### Calculated elastic constant C13 and shear modulus for crystals of space group P3m1

For 12 crystals of space group P3m1, the elastic constant C13 and shear modulus were calculated with CHGNet 0.3.0 using the chgnet package, and the table gives the results.

| crystal | C13 (GPa) | shear modulus (GPa) |
|---|---|---|
| InAlN2 | 113 | 56.5 |
| ZnSiN2 | 92 | 48.5 |
| ZnGeN2 | 74 | 41.4 |
| MgZn2O3 | 77 | 30.4 |
| MgCoO2 | 72 | 28.7 |
| ZnSnN2 | 68 | 27.9 |
| MgCo2O3 | 70 | 21.7 |
| Si2Sn | 49 | 17.4 |
| Ga2BAs3 | 70 | 15.6 |
| MgCd2O3 | 72 | 13.7 |
| FeCuSO | 60 | 4.7 |
| InAlSb2 | 29 | 2.5 |

The elastic constant C13 and the shear modulus mostly rise together across the table. MgCd2O3 and ZnSnN2 run against this tendency: MgCd2O3 has the higher elastic constant C13 (72 GPa against 68 GPa), yet its shear modulus is lower, 13.7 GPa against 27.9 GPa. The highest shear modulus in the table belongs to InAlN2, at 56.5 GPa, and the lowest to InAlSb2, at 2.5 GPa.